Entries: 9 crystals that contain iron. For each, degree of spin polarisation near the Fermi level, density of states near the Fermi level and maximum atomic spin moment as calculated with MS2 (VASP 6.6.1). Crystal structures were relaxed with PBEsol before these calculations.

```
crystal                    degree of spin polarisation (%)  DOS within 0.2 eV of the Fermi level (states/eV per atom)  max. spin moment of an atom (μB)
Fe2Co3Ni3 (P4mm)                                      50.1                                                       0.59                              2.90
Fe3CoPt2 (P3m1)                                       59.1                                                       0.87                              2.91
FePt2 (I4/mmm)                                        29.2                                                       0.60                              3.13
MnFePt6 (P4/mmm)                                       8.8                                                       0.69                              3.96
Fe5Co4Pd (P4/mmm)                                     48.3                                                       0.51                              3.03
LaFeO3 (cubic perovskite)                            100.0                                                       0.73                              0.85
Fe6CoPt (P4/mmm)                                      29.2                                                       0.44                              2.84
KLaHfFeO6 (F-43m)                                    100.0                                                       0.35                              1.57
Fe2Co3Pt3 (P4mm)                                      43.6                                                       0.68                              3.07
```

In most rows a higher degree of spin polarisation near the Fermi level goes with a smaller maximum atomic spin moment. Counterexample: degree of spin polarisation near the Fermi level of Fe5Co4Pd is higher than that of Fe6CoPt (48.3 %, 29.2 %), yet the maximum atomic spin moment of Fe5Co4Pd is larger (3.03 μB, 2.84 μB).

The 5 crystals that contain platinum average 3.18 μB in maximum atomic spin moment. The others average 2.09 μB. The largest maximum atomic spin moment belongs to MnFePt6 (3.96 μB) and the smallest to LaFeO3 (0.85 μB).